## Listing of maximum shift of a host atom and defect formation energy for hydrogen interstitials

All values below come from PBEsol calculations in SIESTA and give the maximum shift of a host atom and defect formation energy of 10 hydrogen interstitials.

| crystal | crystal structure | defect | max. shift of a host atom (Å) | defect formation energy (eV) |
|---|---|---|---|---|
| KReO4 | I4_1/a | H interstitial, cell of 25 atoms | 0.4 | 0.9 |
| SrC2 | I4/mmm | H interstitial, cell of 25 atoms | 0.3 | 0.3 |
| Sr3AlO | Pm-3m | H interstitial, cell of 41 atoms | 0.1 | -0.8 |
| SiSn3O8 | R-3 | H interstitial, cell of 25 atoms | 0.2 | 0.2 |
| SnO2 | P4_2/mnm | H interstitial, cell of 25 atoms | 0.4 | -0.3 |
| CaS | I4/mmm | H interstitial, −1.5% biaxial strain in the (001) plane, cell of 33 atoms | 0.1 | 1.8 |
| Zr3AlIn2 | P4/mmm | H interstitial, cell of 25 atoms | 0.1 | -0.3 |
| HfO2 | P2_1/c | H interstitial, cell of 25 atoms | 0.2 | 2.2 |
| LaS | rock salt | H interstitial, cell of 33 atoms | 0.2 | -0.1 |
| WO3 | ReO3 type | H interstitial, cell of 33 atoms | 0.0 | 2.1 |

The defect formation energy and the maximum shift of a host atom show no clear relation here. The highest defect formation energy belongs to the H interstitial in HfO2 (2.2 eV), the lowest to the H interstitial in Sr3AlO (-0.8 eV).

Each defect is neutral. Atoms removed or added are exchanged with the pure elements.